Below are 9 single layers. For each, the minimum direct gap and energy above the bulk were calculated. The calculations used PBE+D3(BJ) in GPAW 26.7.0.

<table>
<tr><th>crystal</th><th>minimum direct gap (eV)</th><th>energy above the bulk (J/m²)</th></tr>
<tr><td>P</td><td>0.722</td><td>0.581</td></tr>
<tr><td>Bi2Sb2TeSe4S</td><td>1.113</td><td>0.399</td></tr>
<tr><td>HfPtSe4</td><td>0.737</td><td>0.423</td></tr>
<tr><td>HfTi3N4Cl4</td><td>0.834</td><td>0.267</td></tr>
<tr><td>ZrTi3N4Cl4</td><td>0.853</td><td>0.265</td></tr>
<tr><td>BeSnS2</td><td>2.869</td><td>0.396</td></tr>
<tr><td>W2Mo2Te3S5</td><td>1.546</td><td>0.478</td></tr>
<tr><td>GaIn5Se5S</td><td>1.793</td><td>0.301</td></tr>
<tr><td>TaNbMo2O11</td><td>2.495</td><td>0.479</td></tr>
</table>

The energy above the bulk and the minimum direct gap are not clearly related here. The minimum direct gap ranges from 0.722 eV for P to 2.869 eV for BeSnS2.

The mean minimum direct gap is 1.830 eV for the 4 crystals that contain sulfur. It is 1.128 eV for the remaining ones. With 0.399 J/m² and 0.396 J/m², the energy above the bulk of Bi2Sb2TeSe4S and BeSnS2 is nearly the same. The minimum direct gap of Bi2Sb2TeSe4S is 1.113 eV, that of BeSnS2 is 2.869 eV.